**Calculated Fermi velocity and density of crystals of space group I4/mmm**

We calculated the Fermi velocity and density of 19 crystals of space group I4/mmm. The method was PBE, and the runs were done in Quantum ESPRESSO.

```
crystal,mean Fermi velocity (×10⁵ m/s),density (g/cm³)
HfAu2,3.06,16.952
ZrGa3,7.20,7.106
Hf2Hg,3.60,14.084
TiGa3,5.40,6.700
SrSi2,5.17,2.795
Mn2Au,4.27,11.051
LiHf2,3.95,9.559
Ti2Zn,2.72,5.501
SrP2,6.05,3.265
Au2Pt,7.71,19.140
Zr2Au,4.19,9.868
AlAu2,11.43,13.848
CaN2,5.33,2.903
ZnCu2,10.82,8.453
In,14.39,6.929
Ti3Nb,2.28,5.594
FeCo2,3.88,8.586
Cu,10.67,8.817
Ca,3.18,1.582
```

- Does the density follow the Fermi velocity? In this table, not in any clear way.
- Take the 5 crystals that contain gold as one group. Their density averages 14.172 g/cm³. Everything else averages 6.562 g/cm³.
- Au2Pt has the highest density here, 19.140 g/cm³. Ca has the lowest, 1.582 g/cm³.